The table holds calculated volume per atom, elastic constant C33 and bulk modulus of 6 crystals that contain phosphorus. Method: HSE06. Program: VASP 6.6.1.

```
crystal          volume per atom (Å³)  C33 (GPa)  bulk modulus (GPa)
AlCdPS (R3m)                     22.5      148.1               74.47
MgSiP2 (I-42d)                   20.7       89.9               80.44
B2PN (P-4m2)                      8.6      536.5              241.40
InCdPS (R3m)                     25.6      116.4               64.77
CaMg2AsP (P3m1)                  22.4       99.4               57.78
ScCdPS (R3m)                     25.7       99.4               62.52
```

Where the volume per atom is larger, the bulk modulus is mostly lower. InCdPS does not follow this. Its volume per atom is larger than that of CaMg2AsP, 25.6 Å³ against 22.4 Å³. Yet its bulk modulus is higher: 64.77 GPa against 57.78 GPa.